Table of outward shift of the neighbours and maximum shift of a host atom for point defects in crystals that contain tungsten

Below are the outward shift of the neighbours and maximum shift of a host atom of 9 point defects in crystals that contain tungsten. They were calculated with rev-vdW-DF2. The program was VASP 6.6.1.

| crystal | crystal structure | defect | mean outward shift of neighbours (Å) | max. shift of a host atom (Å) |
|---|---|---|---|---|
| WO2 | P6_3/mmc | O vacancy, cell of 23 atoms | −0.014 | 0.02 |
| NbWMo2Se8 | P-6m2 | W-on-Se antisite (site 4 of 4), cell of 36 atoms | −0.205 | 0.21 |
| W3Se2S4 | Cm | W-on-Se antisite (site 2 of 2), cell of 27 atoms | −0.033 | 0.10 |
| WS2 | P6_3/mmc | S-on-W antisite, cell of 24 atoms | 0.025 | 0.07 |
| WMoSe3S | P3m1 | Se vacancy (site 1 of 3), cell of 23 atoms | −0.050 | 0.06 |
| WMoSeS3 | P3m1 | W-on-S antisite (site 2 of 3), cell of 24 atoms | −0.081 | 0.10 |
| WSe2 | P6_3/mmc | W vacancy, +0.5% biaxial strain in the (0001) plane, cell of 23 atoms | −0.029 | 0.06 |
| WMo3Se8 | Pmm2 | W-on-Se antisite (site 4 of 4), cell of 24 atoms | −0.079 | 0.09 |
| WMo3Te4Se4 | Pm | Te vacancy (site 3 of 4), cell of 23 atoms | −0.090 | 0.14 |

No crystal in the table has a maximum shift of a host atom above that of the W-on-Se antisite in NbWMo2Se8, which is 0.21 Å. None has a maximum shift of a host atom below that of the O vacancy in WO2, which is 0.02 Å. In most cases, the crystal with the larger outward shift of the neighbours has the smaller maximum shift of a host atom. Compare the W-on-Se antisite in W3Se2S4 with the W-on-Se antisite in WMo3Se8. The outward shift of the neighbours is larger for the W-on-Se antisite in W3Se2S4 (−0.033 Å against −0.079 Å). The maximum shift of a host atom is larger for the W-on-Se antisite in W3Se2S4 (0.10 Å against 0.09 Å). This runs against the tendency. Consider the 5 crystals that contain molybdenum. Their maximum shift of a host atom has a mean of 0.12 Å. The other crystals have a mean maximum shift of a host atom of 0.06 Å.